We calculated Young's modulus, longitudinal speed of sound and transverse speed of sound for 8 crystals that contain zirconium. The runs used r2SCAN+D3(BJ)-ATM in the unnamed plane-wave code. Results are in the table. Mean atomic mass is included for reference. It is derived from the formula alone.

```
crystal  structure  Young's modulus (GPa)  mean atomic mass (u)  longitudinal speed of sound (km/s)  transverse speed of sound (km/s)
ZrSi3O8       P2/m                  428.6                    25                              10.447                               6.0
ZrC      rock salt                  419.1                    52                               8.419                               5.1
Zr3TaC4      Pm-3m                  471.9                    63                               7.893                               4.8
ZrTaC2      P4/mmm                  507.4                    74                               7.414                               4.5
ZrTa3C4      Pm-3m                  559.6                    85                               7.116                               4.3
ZrHfO4        Cmmm                  269.0                    56                               7.032                               3.8
ZrHf3N4       Cmmm                  412.2                    85                               6.408                               3.7
ZrHfO4        Pmmn                  187.3                    56                               5.943                               2.9
```

The transverse speed of sound ranges from 2.9 km/s for ZrHfO4 (Pmmn) to 6.0 km/s for ZrSi3O8. Ranking by longitudinal speed of sound gives the same ranking as by transverse speed of sound, without exception.